Computed band gap, effective electron mass and effective hole mass for crystals that contain indium

Here are 9 crystals that contain indium, each with its band gap, effective electron mass and effective hole mass as calculated with r2SCAN in VASP 6.6.1.

| crystal | band gap (eV) | electron mass (mₑ) | hole mass (mₑ) |
|---|---|---|---|
| ScAl2In3N6 (P2/m) | 1.47 | 0.199 | 0.518 |
| In2Cu2TeS3 (C2) | 0.36 | 0.071 | 0.269 |
| NaIn3Sb2Te2 (P-4m2) | 0.47 | 0.068 | 0.190 |
| In3As2P (Pmm2) | 0.35 | 0.027 | 0.077 |
| AlIn2AsN4 (I-4) | 0.50 | 0.588 | 1.437 |
| Y4InN5 (R-3m) | 1.12 | 0.356 | 0.476 |
| Ga2InN3 (I-4m2) | 1.02 | 0.110 | 0.262 |
| YGaIn4N6 (P3) | 1.04 | 0.139 | 1.357 |
| In2BiSe4 (P4/nnc) | 1.97 | 0.325 | 1.476 |

As a rule, a larger band gap comes with a larger effective hole mass here, with some exceptions. Compare Y4InN5 and AlIn2AsN4. The band gap is 1.12 eV for Y4InN5 and 0.50 eV for AlIn2AsN4, so Y4InN5 has the larger band gap. Still, its effective hole mass of 0.476 mₑ is smaller than the 1.437 mₑ of AlIn2AsN4.

These calculations do not show whether all of these crystals can be made. Some of them exist only on paper.